The density, Young's modulus, elastic constant C44 and elastic constant C12 given below for 10 crystals that contain tin come from calculations with PET-MAD-S 1.6 in UPET 0.3.1.

```
crystal     structure  density (g/cm³)  Young's modulus (GPa)  C44 (GPa)  C12 (GPa)
LiInPtSn        F-43m           10.038                     48      32.65         86
Ge7Sn            P3m1            5.298                     82      28.59         37
Si4Ge5Sn        I-4m2            4.339                    104      51.06         32
MgSnTeC           R3m            4.744                     55      12.65         28
CuAuPdSn2        P3m1           10.607                     53      15.20         89
Ge3Sn3P2N6        P-6            4.924                    106      31.99         66
SnPbTeS        P4/mmm            6.746                     59      11.13         52
CdSn3S4          R-3m            5.267                     61      31.33         46
Al5GeSn2         P3m1            4.127                     37       9.72         47
CuAuSn2            R3            9.903                     66      27.84         80
```

The density tends to follow the elastic constant C12, being higher for most crystals whose elastic constant C12 is higher. A counterexample is Ge3Sn3P2N6, whose elastic constant C12 (66 GPa) is higher than that of Ge7Sn (37 GPa) but whose density (4.924 g/cm³) is lower than the value for Ge7Sn (5.298 g/cm³). Al5GeSn2 and MgSnTeC also go against the tendency: Al5GeSn2 has the higher elastic constant C12 (47 GPa against 28 GPa), yet its density is lower than that of MgSnTeC (4.127 g/cm³ against 4.744 g/cm³). The density is highest for CuAuPdSn2 (10.607 g/cm³) and lowest for Al5GeSn2 (4.127 g/cm³).